For this sheet I ran r2SCAN+D4 calculations in the unnamed code on 8 crystals of three elements. The table gives the resulting electronic permittivity and elastic constant C12.

```
crystal           electronic relative permittivity  C12 (GPa)
Al3BP4 (P-43m)                                8.33      73.27
Li3SI (R3)                                    3.86      12.74
Rb4Br3Cl (Im-3m)                              2.70       7.86
Al2SeS (P-6m2)                                5.57      29.28
K4Br3Cl (Im-3m)                               2.69       6.35
Al3BAs4 (P-43m)                               9.34      60.49
Al3BN4 (P-43m)                                4.48     168.78
K3SI (R3)                                     2.71       8.32
```

Among these crystals, the elastic constant C12 of Al3BN4 is highest, at 168.78 GPa, while that of K4Br3Cl is lowest, at 6.35 GPa. In most cases, the crystal with the higher elastic constant C12 also has the higher electronic permittivity. I note an exception in Al3BN4 and Al3BAs4: Al3BN4 has the higher elastic constant C12 (168.78 GPa, against 60.49 GPa for Al3BAs4), while its electronic permittivity of 4.48 is lower than the 9.34 of Al3BAs4.